# Computed maximum atomic spin moment and maximum gap near the Fermi level of point defects in crystals that contain gallium

r2SCAN+rVV10 calculations in VASP gave the maximum atomic spin moment and maximum gap near the Fermi level listed here for 9 point defects in crystals that contain gallium. Relaxation of the structures had been done with PBE, ahead of the calculations listed here.

```
crystal,crystal structure,defect,max. spin moment of an atom (μB),max. gap near the Fermi level (eV)
Al3GaInN5,R3m,"Pb-doped, cell of 40 atoms",0.276,0.534
GaS,–,"Ga vacancy, sheet, cell of 35 atoms",0.174,1.920
GaAlN2,P3m1,"Ga vacancy, cell of 35 atoms",0.477,1.823
Al5GaN6,P31m,"N vacancy (site 3 of 3), cell of 35 atoms",0.201,2.596
GaAl3N4,Pmc2_1,"H interstitial, cell of 33 atoms",0.292,2.716
Al3GaO6,R-3,"Al vacancy (site 1 of 2), cell of 39 atoms",0.296,4.845
Al4GaInN6,Cm,"N vacancy (site 5 of 6), cell of 35 atoms",0.084,2.267
AlGaB4N6,P3m1,6.25% Si,0.089,1.579
ScAl2Ga3N6,Cm,"Ga vacancy (site 3 of 3), cell of 35 atoms",0.521,1.689
```

The maximum atomic spin moment ranged from 0.084 μB for the N vacancy in Al4GaInN6 to 0.521 μB for the Ga vacancy in ScAl2Ga3N6. The maximum gap near the Fermi level and the maximum atomic spin moment did not follow each other in any clear way here.